The 13 crystals that contain bromine in the table below were treated with SevenNet-l3i5 in SevenNet, and their calculated density and elastic constant C33 are listed. The column for mean atomic mass requires no calculation, since it is fixed by the formula of each crystal.

```
crystal	structure	mean atomic mass (u)	density (g/cm³)	C33 (GPa)
Ti2PBr	P-6m2	52	5.15	208.7
Cu2BrN	P-4m2	55	5.44	144.7
Mg4AsBr5	P-62m	57	3.20	74.7
CuBr	wurtzite	72	5.15	68.0
LiNiBrO6	P312	27	4.11	60.2
CsPbBrCl2	P4/mmm	98	4.12	43.5
CsKSn2Br6	P4/mmm	89	3.66	42.3
Cs2CuPBr6	P4/mmm	84	4.47	28.6
Cs2AgPBr6	P4/mmm	88	4.44	28.1
Cs2RbBr3	I4/mmm	98	3.38	23.5
Cs2HfI3Br3	R3m	118	4.48	14.1
ZnHgAsBr	P3m1	105	6.04	12.8
Cs4NbAlBr12	R-3m	89	3.69	10.5
```

The highest elastic constant C33 in the table is that of Ti2PBr (208.7 GPa), and the lowest is that of Cs4NbAlBr12 (10.5 GPa). Crystals with a higher mean atomic mass generally have a lower elastic constant C33. CsPbBrCl2 and Cs2AgPBr6 depart from this pattern: with 98 u against 88 u, CsPbBrCl2 has the higher mean atomic mass, yet its elastic constant C33 of 43.5 GPa is higher than the 28.1 GPa found for Cs2AgPBr6. The mean elastic constant C33 is 27.2 GPa for the 7 crystals that contain caesium and 94.8 GPa for those that do not.